**The maximum atomic spin moments of crystals that contain aluminium**

The table summarizes PBE results from VASP for the maximum atomic spin moments of 12 crystals that contain aluminium. The mean atomic mass in the table requires no calculation, since it follows from the formula.

| crystal | mean atomic mass (u) | max. spin moment of an atom (μB) |
|---|---|---|
| AlCo10Ni12C6 (Fm-3m) | 48.0 | 2.0 |
| Al2Ga2Fe7 (P-6m2) | 53.1 | 2.3 |
| LuVAl6Fe5 (Imm2) | 51.3 | 1.9 |
| Sr3Al7Fe2 (R-3m) | 47.0 | 2.1 |
| TiTa8AlC6 (P-6m2) | 99.7 | 0.3 |
| Al2CuPtRu2 (P4mm) | 85.8 | 1.2 |
| AlCo4SiO8 (F-43m) | 29.9 | 2.7 |
| MnAl12Fe (Amm2) | 31.0 | 0.0 |
| YAl6Fe6 (Immm) | 45.1 | 1.9 |
| MnAl4 (Im-3m) | 32.6 | 1.0 |
| Mn5Al2B2C (R-3m) | 36.2 | 1.9 |
| AlCo8W3 (R3m) | 87.5 | 0.9 |

Of all entries, AlCo4SiO8 shows the largest maximum atomic spin moment, 2.7 μB, and MnAl12Fe the smallest, 0.0 μB. We find no consistent pattern linking the maximum atomic spin moment to the mean atomic mass in this table. Splitting the table helps here: the 3 crystals that contain manganese average 1.0 μB in maximum atomic spin moment, the remaining ones 1.7 μB.